This table collects calculated density, longitudinal speed of sound and shear modulus for 9 crystals of space group R-3m. The calculations used PBEsol and were carried out in VASP 6.6.1.

\begin{tabular}{lrrr}
\hline
crystal & density (g/cm³) & longitudinal speed of sound (km/s) & shear modulus (GPa) \\
\hline
Ni3Pb2Se2 & 9.74 & 3.33 & 27.6 \\
LuTlS2 & 7.68 & 3.53 & 31.4 \\
CaPbSe2 & 6.20 & 3.87 & 30.1 \\
CdSnS2 & 5.62 & 4.41 & 27.8 \\
MgPd & 6.76 & 4.57 & 30.4 \\
MgZn3Ge2O8 & 5.68 & 7.07 & 76.0 \\
Mg2Al3GaO8 & 3.98 & 8.86 & 93.5 \\
GaAlN2 & 5.85 & 9.10 & 177.7 \\
CrB3 & 4.51 & 10.55 & 177.1 \\
\hline
\end{tabular}

The longitudinal speed of sound mostly decreases as the density increases, with some exceptions. Compare GaAlN2 and CdSnS2: the density is 5.85 g/cm³ for GaAlN2 and 5.62 g/cm³ for CdSnS2, so GaAlN2 has the higher density. Its longitudinal speed of sound is nevertheless higher, at 9.10 km/s against 4.41 km/s.